## Elastic constant C11 and shear modulus for a set of crystals of four elements

Each row gives elastic constant C11 and shear modulus for one of 12 crystals of four elements. The values come from GFN1-xTB calculations in tblite 0.8.0.

```
crystal      structure  C11 (GPa)  shear modulus (GPa)
Ga2In5As3P4        R3m         92                   21
Al5B2As5P2         R3m        130                   24
GaInAsP          P-4m2        106                   26
Al3In2AsP4         R3m        108                   27
Ga5InAs3P3        P3m1        106                   28
Al3GaIn3P7         R3m        110                   29
Ga4SbAsP2        P-42m         92                   30
AlGa3SbP3          R3m        114                   31
Co6NiPtSi8          R3        236                   55
Si4GeSnC4         P3m1        276                   82
HfTi3CN3           R3m        367                  110
Ti3V2CN4          R-3m        398                  113
```

The elastic constant C11 and the shear modulus tend to increase together in this table. The tendency does not hold for Al5B2As5P2 and Ga4SbAsP2. Here Al5B2As5P2 has the higher elastic constant C11, 130 GPa against 92 GPa, but a lower shear modulus, 24 GPa against 30 GPa. These calculations do not tell us whether each crystal can be made. Some of them exist only on paper.